## Point defects in crystals that contain sodium: gap between filled and empty levels and maximum atomic spin moment

The table lists gap between filled and empty levels and maximum atomic spin moment for 16 point defects in crystals that contain sodium, calculated with PBE in GPAW. The calculations used structures previously relaxed with PBEsol.

| crystal | crystal structure | defect | gap between filled and empty levels (eV) | max. spin moment of an atom (μB) |
|---|---|---|---|---|
| NaI | rock salt | Te-doped, cell of 32 atoms | 0.00 | 0.3 |
| Na3SbSe4 | I-43m | As-doped, cell of 32 atoms | 0.00 | 0.2 |
| Na2Cd3S4 | P-43m | Pt-doped, cell of 36 atoms | 0.00 | 0.5 |
| Na3ClO | Pm-3m | 25% P | 0.00 | 0.3 |
| NaScO2 | R-3m | Pb-doped, +4.5% biaxial strain in the (0001) plane, cell of 28 atoms | 0.00 | 0.1 |
| NaLiY2O4 | P2_1 | Na-on-Y antisite (site 2 of 2), cell of 32 atoms | 0.00 | 0.1 |
| NaNO3 | R-3c | Ge-doped, cell of 30 atoms | 0.05 | 0.1 |
| KNaI2 | R-3m | Te-doped, cell of 28 atoms | 0.25 | 0.3 |
| NaHO | P2_1/m | H vacancy, cell of 23 atoms | 0.28 | 0.5 |
| Na2Zn2S3 | P2_1/c | Pb-doped, cell of 28 atoms | 0.33 | 0.2 |
| NaH | rock salt | H vacancy, cell of 31 atoms | 0.35 | 0.0 |
| NaClO4 | Cmcm | Cl vacancy, cell of 35 atoms | 0.41 | 0.5 |
| Na2PS3 | C2/m | P interstitial, cell of 37 atoms | 0.47 | 0.2 |
| K3Na3B2S6 | P-1 | Sb-doped, cell of 28 atoms | 0.54 | 0.3 |
| NaAl3H6Se2O14 | R-3m | H vacancy, cell of 25 atoms | 0.64 | 0.4 |
| KNa4Cl5 | Immm | H interstitial, cell of 31 atoms | 2.09 | 0.2 |

Averaged over the 3 crystals that contain potassium, the gap between filled and empty levels is 0.96 eV. The remaining entries average 0.19 eV. No clear relation between gap between filled and empty levels and maximum atomic spin moment appears in this table.